**Crystals of space group R3m that contain arsenic and their calculated formation energies**

The formation energies of the 9 crystals of space group R3m that contain arsenic in the following table are calculated values, obtained with PBE as implemented in GPAW 26.7.0. The mean atomic mass needs no calculation of the crystal and is obtained from the formula alone.

<table>
<tr><th>crystal</th><th>mean atomic mass (u)</th><th>formation energy (eV/atom)</th></tr>
<tr><td>MnFeAs2O6</td><td>35.66</td><td>-1.211</td></tr>
<tr><td>Mg2AsBr</td><td>50.86</td><td>-0.767</td></tr>
<tr><td>Li4CuAgAs2</td><td>43.63</td><td>-0.473</td></tr>
<tr><td>K4BeAsP</td><td>38.76</td><td>-0.408</td></tr>
<tr><td>Ga2AsP</td><td>61.34</td><td>-0.372</td></tr>
<tr><td>GaInBiAs</td><td>117.11</td><td>-0.128</td></tr>
<tr><td>AlInBiAs</td><td>106.43</td><td>-0.126</td></tr>
<tr><td>AlSbAs2</td><td>74.65</td><td>-0.062</td></tr>
<tr><td>Cu4SnAs10</td><td>74.81</td><td>0.039</td></tr>
</table>

At one end of the range stands Cu4SnAs10, whose formation energy of 0.039 eV/atom is the highest in the table, and at the other end MnFeAs2O6, with -1.211 eV/atom. In general, a higher formation energy goes along with a higher mean atomic mass in this set. This is not without exceptions. K4BeAsP, whose formation energy of -0.408 eV/atom is higher than that of Mg2AsBr (-0.767 eV/atom), has a mean atomic mass of 38.76 u, which is lower than the 50.86 u of Mg2AsBr.